Using VASP with r2SCAN, the surface energy, ionisation energy and band gap were calculated for 18 films that contain tin. The table shows the results.

| crystal | crystal structure | film | surface energy (J/m²) | ionisation energy (eV) | band gap (eV) |
|---|---|---|---|---|---|
| ZnSnSb2(110) | I-42d | 8.9 Å | 0.54 | 4.7 | 0.2 |
| PtSnSe(001) | P2_13 | 12.7 Å | 0.90 | 5.2 | 0.6 |
| SnSeS(110) | Imma | 10.6 Å | 0.33 | 6.0 | 0.9 |
| GeSn5C4(11-20) | R3m | 3.7 Å | 0.94 | 5.0 | 0.9 |
| CdSnAs2(110) | I-42d | 8.6 Å | 0.56 | 5.2 | 0.9 |
| Sn2TeSe(11-20) | R-3m | 8.7 Å | 0.19 | 4.7 | 0.9 |
| GeSnSb2Te5(010) | Cm | 6.2 Å | 0.11 | 4.6 | 1.0 |
| BeCdSn2P4(100) | I-4 | 5.7 Å | 0.78 | 4.8 | 1.2 |
| ZrSnS4(110) | Imma | 5.1 Å | 0.40 | 6.3 | 1.6 |
| SnS2(001) | Fd-3m | 5.3 Å | 0.38 | 6.2 | 1.6 |
| SnPb4S5(010) | Immm | 5.8 Å | 0.11 | 4.4 | 1.8 |
| Rb2SnBr6(111) | Fm-3m | 18.4 Å | 0.08 | 6.6 | 1.8 |
| GeSnO4(001) | I4_1/a | 8.0 Å | 0.82 | 8.2 | 1.9 |
| Cs2SnBr6(111) | Fm-3m | 12.5 Å | 0.08 | 6.6 | 2.0 |
| SnO2(100) | rutile | 9.7 Å | 1.48 | 8.4 | 2.2 |
| SnPbO3(110) | Cmcm | 12.4 Å | 0.92 | 5.6 | 2.2 |
| Cs2SnCl6(110) | Fm-3m | 7.3 Å | 0.12 | 7.5 | 3.5 |
| Li2SnF6(10-10) | P-31m | 8.7 Å | 0.39 | 9.3 | 6.5 |

Li2SnF6(10-10) has the largest band gap in the table, 6.5 eV, and ZnSnSb2(110) the smallest, 0.2 eV. In most cases, a crystal with a higher ionisation energy also has a larger band gap. SnSeS(110) goes against this tendency. Its ionisation energy is higher than that of SnPb4S5(010) (6.0 eV against 4.4 eV), yet its band gap, 0.9 eV, is smaller than the 1.8 eV of SnPb4S5(010). A second exception involves PtSnSe(001) and GeSnSb2Te5(010). PtSnSe(001) has the higher ionisation energy (5.2 eV against 4.6 eV), yet its band gap of 0.6 eV is smaller than the 1.0 eV found for GeSnSb2Te5(010).